The calculations used PET-MAD-S 1.6 as implemented in UPET. They were carried out for 8 films with (100) faces. The table gives the resulting surface energy and mean nearest-neighbour distance.

```
crystal,crystal structure,film,surface energy (J/m²),mean nearest-neighbour distance (Å)
TaW(100),Cmmm,9.7 Å,3.510,2.70
ScZr3Si4(100),Imm2,7.6 Å,2.299,2.56
Ti3MoN2(100),Imm2,6.3 Å,2.236,2.02
ZrO2(100),P4_2/nmc,5.4 Å,1.913,2.07
Ti2SiGe(100),C2/m,4.4 Å,1.072,2.59
GaIn4P5(100),Imm2,6.1 Å,0.785,2.46
Pt2SiGe(100),Pmma,4.9 Å,0.654,2.45
Cs2S3(100),Cmc2_1,7.8 Å,0.197,2.62
```

The mean nearest-neighbour distance and the surface energy show no clear relation in this table. TaW(100) has the highest surface energy of the table, 3.510 J/m². Cs2S3(100) has the lowest, 0.197 J/m².